This table contains calculated values of the minimum direct gaps for 13 crystals of space group P4/mmm. The calculations were made with PBE in FLEUR MaX-R8.1. Prior to these calculations, the structures had been relaxed with PBEsol. The mean atomic mass column follows directly from the formula, not from the calculations.

| crystal | minimum direct gap (eV) | mean atomic mass (u) |
|---|---|---|
| Rb2BrCl | 4.5 | 72 |
| KLaHf2O6 | 3.6 | 63 |
| CsNaICl | 3.4 | 80 |
| CaMgCl4 | 3.4 | 34 |
| KLaZr2O6 | 3.3 | 46 |
| KHf2BiO6 | 2.8 | 70 |
| ZrSnPb2O6 | 2.5 | 72 |
| BaSrO2 | 2.2 | 64 |
| BaZrAl2O6 | 2.2 | 38 |
| KLaTi2O6 | 2.1 | 37 |
| LuSc2BiO6 | 1.4 | 57 |
| CsAgPb2I6 | 0.9 | 142 |
| Ba2ScNbO6 | 0.7 | 51 |

Rb2BrCl has the largest minimum direct gap of the table, 4.5 eV, and Ba2ScNbO6 the smallest, 0.7 eV. For these crystals, the minimum direct gap shows no clear dependence on the mean atomic mass.